### A table of density, lattice parameter a and formation energy for crystals of space group P4/nmm

Here we look at 7 crystals of space group P4/nmm. For each one, the table gives the density, lattice parameter a and formation energy as calculated with PBE+D4 using CP2K 2026.2.

| crystal | density (g/cm³) | a (Å) | formation energy (eV/atom) |
|---|---|---|---|
| MgAuBi | 9.97 | 4.70 | -0.196 |
| NaBiTeO | 6.85 | 4.22 | -0.769 |
| Sb2Te2O | 6.51 | 4.15 | -0.350 |
| InBiTeO | 8.05 | 4.14 | -0.552 |
| AgBiTeO | 9.04 | 4.10 | -0.625 |
| Sb2Se2O | 6.27 | 3.97 | -0.511 |
| Sb2S2O | 5.35 | 3.87 | -0.632 |

One trend stands out: when the density is higher, the lattice parameter a is in most cases larger too. Looking closely, AgBiTeO and NaBiTeO do not fit the pattern. The density is 9.04 g/cm³ for AgBiTeO and 6.85 g/cm³ for NaBiTeO, while the lattice parameter a is 4.10 Å for AgBiTeO and 4.22 Å for NaBiTeO, so the lattice parameter a of AgBiTeO is smaller. Looking down the column, MgAuBi has the largest lattice parameter a in the table (4.70 Å), while Sb2S2O has the smallest (3.87 Å).